Table of Debye temperature, density and longitudinal speed of sound for crystals of space group C2/m that contain nitrogen

This table covers 17 crystals of space group C2/m that contain nitrogen. Their Debye temperature, density and longitudinal speed of sound were obtained from calculations with PET-OMAD-S in UPET 0.3.1.

| crystal | elastic Debye temperature (K) | density (g/cm³) | longitudinal speed of sound (km/s) |
|---|---|---|---|
| Hf6Al2CN | 343.65 | 11.444 | 4.596 |
| Ta2Nb4N3 | 447.60 | 10.861 | 5.984 |
| MgZn3W4N8 | 478.51 | 11.355 | 6.003 |
| Ta3Nb4N7 | 480.68 | 11.427 | 6.278 |
| Zr2HfN3 | 558.24 | 9.578 | 6.753 |
| Hf3Ti2NbN6 | 566.09 | 10.554 | 6.680 |
| Y2Sc2GaN5 | 611.43 | 5.555 | 7.370 |
| Y2Sc2InN5 | 614.80 | 5.916 | 7.359 |
| ZrNb7N8 | 617.03 | 8.301 | 7.567 |
| Mg3ZnW4N8 | 621.47 | 10.567 | 6.765 |
| HfMo5N6 | 657.23 | 10.169 | 7.508 |
| Y2Sc2AlN5 | 704.93 | 5.065 | 8.165 |
| Zr2Ti3N5 | 708.50 | 6.370 | 8.251 |
| YAl2GaN4 | 718.63 | 5.511 | 8.082 |
| TiMo5N6 | 746.73 | 8.703 | 8.309 |
| YSc2AlN4 | 757.29 | 4.795 | 8.661 |
| Sc4GaN5 | 788.69 | 4.908 | 8.815 |

Of all entries, the highest density belongs to Hf6Al2CN (11.444 g/cm³) and the lowest density to YSc2AlN4 (4.795 g/cm³). On the whole, the density falls as the longitudinal speed of sound rises, though the trend admits exceptions. Take TiMo5N6 and Y2Sc2GaN5. The longitudinal speed of sound of TiMo5N6 is higher, 8.309 km/s against 7.370 km/s, but its density, 8.703 g/cm³, is higher than that of Y2Sc2GaN5, 5.555 g/cm³. Another counterexample is Ta3Nb4N7, whose longitudinal speed of sound is higher than that of Ta2Nb4N3 (6.278 km/s against 5.984 km/s), while its density, at 11.427 g/cm³, is higher than the 10.861 g/cm³ of Ta2Nb4N3. Y2Sc2AlN5 and TiMo5N6 have nearly the same longitudinal speed of sound (8.165 km/s and 8.309 km/s) but clearly different values of the density, at 5.065 g/cm³ and 8.703 g/cm³.